**Crystals with the wurtzite structure: lattice parameter c, density and minimum direct gap**

Below are lattice parameter c, density and minimum direct gap for 12 crystals with the wurtzite structure. The values were computed with MS2, using VASP.

| crystal | c (Å) | density (g/cm³) | minimum direct gap (eV) |
|---|---|---|---|
| CdSe | 7.06 | 5.53 | 0.982 |
| SiGe | 6.46 | 3.91 | 0.986 |
| CdTe | 7.54 | 5.77 | 1.047 |
| InP | 6.85 | 4.70 | 1.052 |
| AlSb | 7.17 | 4.20 | 1.445 |
| CdS | 6.78 | 4.72 | 1.518 |
| GaN | 5.15 | 6.22 | 2.070 |
| MgTe | 7.45 | 3.75 | 3.166 |
| MgSe | 6.81 | 3.28 | 3.391 |
| BP | 5.27 | 3.00 | 3.457 |
| AlN | 4.97 | 3.29 | 4.653 |
| BeO | 4.37 | 3.04 | 8.206 |

Minimum direct gap ranges from 0.982 eV for CdSe to 8.206 eV for BeO. In most cases, the higher the density, the smaller the minimum direct gap. One exception: GaN, with density 6.22 g/cm³, has a minimum direct gap of 2.070 eV, while SiGe, with density 3.91 g/cm³, has 0.986 eV. So GaN has the higher density but its minimum direct gap is larger.